## Computed volume per atom, bulk modulus and band gap of crystals of space group P4/nmm

Below are 6 crystals of space group P4/nmm. Their volume per atom, bulk modulus and band gap come from calculations with rev-vdW-DF2, run in VASP.

```
crystal  volume per atom (Å³)  bulk modulus (GPa)  band gap (eV)
SnO                    17.914                  39            0.2
NiO                    10.358                 101            0.0
SnPbO2                 19.311                  33            0.7
CsLiSe                 28.553                  22            2.3
NaAlSi                 20.634                  43            0.0
MgAlSi                 18.051                  61            0.0
```

The highest bulk modulus in this set belongs to NiO, and the lowest bulk modulus belongs to CsLiSe. Their values are 101 GPa and 22 GPa. For most crystals here, the band gap and the bulk modulus change in opposite directions. A larger band gap usually comes with a lower bulk modulus.